Computed values of volume per atom and density for crystals of space group P-3m1 that contain oxygen

Calculated values of the volume per atom and density are given below for 8 crystals of space group P-3m1 that contain oxygen. They were obtained with PBE, using the unnamed code. The mean atomic mass is included for comparison. It is obtained from the formula rather than from the calculations.

| crystal | volume per atom (Å³) | density (g/cm³) | mean atomic mass (u) |
|---|---|---|---|
| Bi2Te2O | 27.8 | 8.2 | 137.83 |
| Ba2Hf2O | 26.9 | 8.0 | 129.53 |
| NaTaO | 15.0 | 8.1 | 73.31 |
| CdSnO2 | 15.3 | 7.1 | 65.78 |
| NaZrO2 | 12.7 | 4.8 | 36.55 |
| ScTi2O2 | 12.0 | 4.8 | 34.54 |
| Li3ZrO | 17.7 | 2.4 | 25.61 |
| B2O | 10.9 | 1.9 | 12.54 |

As a rule, though not without exceptions, the crystals with the larger volumes per atom are also those with the higher mean atomic masses. The tendency does not hold for Li3ZrO and NaTaO. Here Li3ZrO has the larger volume per atom (17.7 Å³, against 15.0 Å³ for NaTaO), but its mean atomic mass, 25.61 u, is lower than the 73.31 u found for NaTaO. At one end of the range lies Bi2Te2O, with a volume per atom of 27.8 Å³, and at the other end lies B2O, with a volume per atom of 10.9 Å³.